Shown below are 14 crystals that contain cadmium with their minimum direct gap and effective electron mass. All values were calculated with PBEsol using VASP. Calculations of this kind do not show whether all of these crystals can be made, and some of them exist only on paper.

| crystal | minimum direct gap (eV) | electron mass (mₑ) |
|---|---|---|
| MgCd3S4 (Pm) | 1.521 | 0.16 |
| MgHf2CdO6 (Pmn2_1) | 3.164 | 0.40 |
| ZnCd2HgS4 (Cm) | 0.347 | 0.10 |
| Mg2CdGe3O6 (Cm) | 1.432 | 0.50 |
| Zn2Cd4Te5Se (Pmm2) | 0.634 | 0.06 |
| Zn3CdTe4 (P3m1) | 0.887 | 0.08 |
| Zn4CdTeSe4 (Imm2) | 0.658 | 0.08 |
| Mg2Zn2CdTe5 (Imm2) | 1.359 | 0.11 |
| Mg3Cd2Te2Se3 (R3m) | 0.520 | 0.13 |
| Cd4TeSe3 (Cm) | 0.313 | 0.05 |
| Cd3Se2S (I-4m2) | 0.607 | 0.07 |
| ZnCd3Te2Se2 (Pm) | 0.355 | 0.06 |
| HfCdAs2O8 (I-4m2) | 3.084 | 0.36 |
| Mg3Cd3P4 (P-42m) | 0.411 | 0.07 |

Of the crystals in the table, MgHf2CdO6 has the largest minimum direct gap at 3.164 eV, and Cd4TeSe3 has the smallest, at 0.313 eV. The minimum direct gap generally follows the effective electron mass. A larger effective electron mass usually comes with a larger minimum direct gap, though not in every case. ZnCd2HgS4 and Zn2Cd4Te5Se go against this tendency. The effective electron mass of ZnCd2HgS4 is larger (0.10 mₑ against 0.06 mₑ), while its minimum direct gap is smaller: 0.347 eV against 0.634 eV. Taking the 3 crystals that contain oxygen as a group, their mean minimum direct gap is 2.560 eV. The remaining crystals average 0.692 eV.